We calculated the band gaps of 12 crystals of space group P4/mmm that contain oxygen with AM05, using SIESTA 5.4.2, and collect the values below. The crystal structures had been relaxed with r2SCAN before these calculations. The mean atomic mass listed here is derived from the formula rather than calculated.

```
crystal,band gap (eV),mean atomic mass (u)
SrCuO2,0.0,45.79
LuVPb2O6,0.0,73.63
LaAl2BiO6,2.9,49.78
Sr2VInO6,0.0,43.70
Ba2ZrHfO6,3.2,64.04
Ba2HfPbO6,0.2,75.63
Ba2YCu3O8,0.0,48.73
LuTaPb2O6,1.1,86.63
ScNbPb2O6,1.4,64.83
Ca2ZrTiO6,2.3,31.52
Ba2ZrTiO6,2.2,50.97
SrAgO2,0.0,56.87
```

Averaged over the 3 crystals that contain zirconium, the band gap is 2.6 eV. The remaining crystals average 0.6 eV. In these data, the mean atomic mass does not follow the band gap in any clear way.